Calculated minimum direct gaps of crystals with the antifluorite structure

The table lists minimum direct gaps for 10 crystals with the antifluorite structure, calculated with G0W0@PBE in VASP. Before these calculations, each structure was relaxed with PBEsol. The mean atomic mass is not a calculated result. It follows from the formula.

```
crystal	mean atomic mass (u)	minimum direct gap (eV)
Rb2Te	99.51	3.6
K2Pt	91.09	2.5
K2Te	68.60	3.8
Rb2S	67.67	4.1
Rb2O	62.31	3.4
K2Se	52.39	4.0
Na2Se	41.65	3.7
K2S	36.75	4.3
Na2S	26.01	4.2
Li2S	15.31	6.1
```

Of all entries, Li2S has the largest minimum direct gap (6.1 eV) and K2Pt the smallest (2.5 eV). Crystals with a higher mean atomic mass mostly have a smaller minimum direct gap. Compare Rb2S with Na2Se. With 67.67 u, Rb2S has the higher mean atomic mass (against 41.65 u), yet its minimum direct gap of 4.1 eV is larger than the 3.7 eV of Na2Se. K2Te likewise runs against the trend. Its mean atomic mass of 68.60 u is higher than the 62.31 u of Rb2O, while its minimum direct gap of 3.8 eV is larger than the 3.4 eV of Rb2O. In the series Li2S 6.1 eV, Na2S 4.2 eV, K2S 4.3 eV, Rb2S 4.1 eV, one element moves down its group, but the minimum direct gap neither rises nor falls all the way. The 4 entries that contain sulfur average 4.7 eV in minimum direct gap, against 3.5 eV for all other entries.